Oxygen interstitials and their defect formation energy and density of states near the Fermi level

This table covers 9 oxygen interstitials. For each, it gives the defect formation energy and density of states near the Fermi level. We calculated them with PBEsol in Quantum ESPRESSO.

| crystal | crystal structure | defect | defect formation energy (eV) | DOS within 0.4 eV of the Fermi level (states/eV per atom) |
|---|---|---|---|---|
| HfN | NiAs type | O interstitial, cell of 37 atoms | -0.576 | 0.229 |
| Zr | fcc | O interstitial, cell of 28 atoms | -5.716 | 1.304 |
| IrO2 | rutile | O interstitial, cell of 25 atoms | 3.639 | 0.448 |
| Hg | P6/mmm | O interstitial, cell of 28 atoms | 0.031 | 0.284 |
| Sb | R-3m | O interstitial, cell of 33 atoms | -0.792 | 0.249 |
| LaGa2 | P6/mmm | O interstitial, cell of 25 atoms | -3.761 | 0.474 |
| PdS | NiAs type | O interstitial, +2% biaxial strain in the (0001) plane, cell of 37 atoms | -0.127 | 0.548 |
| NbVC2 | R-3m | O interstitial, cell of 29 atoms | 2.112 | 0.415 |
| Al6Fe | Cmcm | O interstitial, cell of 29 atoms | -2.235 | 0.358 |

The O interstitial in IrO2 has the highest defect formation energy in the table, 3.639 eV. The O interstitial in Zr has the lowest, -5.716 eV. The defect formation energy and the density of states near the Fermi level appear unrelated in this table.

The energies are for neutral defects. Atoms are taken from or given to the pure elements.